# Calculated change in volume per atom and distance to the site's neighbours across indium-doped crystals

We computed change in volume per atom and distance to the site's neighbours with r2SCAN in VASP for 10 indium-doped crystals, and the table gives the results.

| crystal | crystal structure | defect | change in volume (%) | mean distance to neighbours (Å) |
|---|---|---|---|---|
| Si7Ge | Amm2 | In-doped, cell of 32 atoms | 1.47 | 2.5431 |
| SiGe3 | Cm | In-doped, cell of 36 atoms | 1.60 | 2.5585 |
| SiC | zinc blende | In-doped, cell of 32 atoms | 3.17 | 2.1402 |
| Ge | P6_3/mmc | In-doped, cell of 32 atoms | 1.47 | 2.5590 |
| ZnHgTeS | R3m | In-doped, cell of 28 atoms | 1.10 | 2.6073 |
| Si2GeSn | Pmm2 | In-doped, cell of 24 atoms | 1.97 | 2.7345 |
| MgCdHgTe3 | P3m1 | In-doped, cell of 36 atoms | 1.00 | 2.9094 |
| BeCd3Se2S2 | Cmm2 | In-doped, cell of 32 atoms | 4.24 | 2.6287 |
| Si4SnC5 | P3m1 | In-doped, cell of 40 atoms | -0.19 | 2.1321 |
| ZnSnO3 | R3c | In-doped, cell of 40 atoms | 2.54 | 2.0992 |

Sorting the table by distance to the site's neighbours does not bring the change in volume per atom into any clear order.